For 7 crystals of space group Pmm2 that contain arsenic, we calculated the density and volume per atom using PBE as implemented in GPAW, and the results are collected here.

| crystal | density (g/cm³) | volume per atom (Å³) |
|---|---|---|
| In2SbAs | 5.42 | 32.659 |
| AlGaIn2As4 | 4.92 | 26.429 |
| AlInBiAs | 5.70 | 31.001 |
| In4SbAsP2 | 5.08 | 29.352 |
| ZnSnAsP | 4.89 | 24.634 |
| GaInSbAs | 5.33 | 29.711 |
| TaMo3As4 | 9.56 | 16.681 |

The density is highest for TaMo3As4 (9.56 g/cm³) and lowest for ZnSnAsP (4.89 g/cm³). Here the density and the volume per atom appear largely unrelated. In g/cm³, the density equals 1.6605 times the mean atomic mass (in u) divided by the volume per atom (in Å³).

Calculations of this kind do not show whether all of these crystals can be made, and some of them exist only on paper.